# Calculated values of ionisation energy, minimum direct gap and electron affinity for a set of films that contain silicon

This table collects 9 films that contain silicon. Their ionisation energy, minimum direct gap and electron affinity were calculated with GPAW 26.7.0 at the PBEsol level.

| crystal | crystal structure | film | ionisation energy (eV) | minimum direct gap (eV) | electron affinity (eV) |
|---|---|---|---|---|---|
| SnSiO4(010) | P2_1/c | 6.8 Å | 7.911 | 2.0 | 5.9 |
| Si3SO5(110) | – | 11 Å, S at the surface | 7.070 | 3.0 | 4.1 |
| MgSiAs2(110) | I-42d | 4.2 Å | 5.386 | 1.2 | 4.3 |
| Si2Ge3C(010) | Cm | 3.6 Å | 4.941 | 1.1 | 4.2 |
| SrCu2SiS4(100) | I-42m | 15.3 Å | 4.788 | 1.4 | 3.4 |
| Si3Ge(001) | P2/m | 6.7 Å, H-capped | 4.580 | 1.0 | 3.6 |
| SiSn(0001) | P6_3/mmc | 13.8 Å, H-capped | 4.523 | 0.4 | 4.1 |
| SiGe3(010) | Imm2 | 6.5 Å, H-capped | 4.514 | 0.8 | 3.7 |
| SiGe2(101) | I4_1/amd | 11.6 Å, H-capped | 4.416 | 1.0 | 3.5 |

The largest minimum direct gap in this set belongs to Si3SO5(110) (3.0 eV). The smallest belongs to SiSn(0001) (0.4 eV). There is a general trend in the table for the ionisation energy to be higher where the minimum direct gap is larger. One exception is SiGe2(101). Its minimum direct gap is larger than that of SiSn(0001) (1.0 eV against 0.4 eV), yet its ionisation energy is lower (4.416 eV against 4.523 eV).